# Calculated density of states near the Fermi level and maximum atomic spin moment of films that contain cobalt

For 6 films that contain cobalt, density of states near the Fermi level and maximum atomic spin moment were calculated with PBE, using SIESTA. Atomic positions and cells were first relaxed with PBEsol.

```
crystal         crystal structure    film  DOS within 0.2 eV of the Fermi level (states/eV per atom)  max. spin moment of an atom (μB)
FeCoNi(010)                  Imm2   3.5 Å                                                       1.53                              2.90
Co3Pd(100)                   Imm2   7.7 Å                                                       1.05                              2.02
MnFeCo2(010)                 Imm2   6.0 Å                                                       1.03                              3.43
Fe2CoPd(110)               P4/mmm   7.6 Å                                                       0.84                              3.09
Mn2CoO3(001)                 Immm   4.5 Å                                                       0.71                              4.52
Co2Pd4Si3(010)               Amm2  15.5 Å                                                       0.62                              0.86
```

In this table the density of states near the Fermi level and the maximum atomic spin moment show no clear relation. Density of states near the Fermi level ranges from 0.62 states/eV per atom for Co2Pd4Si3(010) to 1.53 states/eV per atom for FeCoNi(010).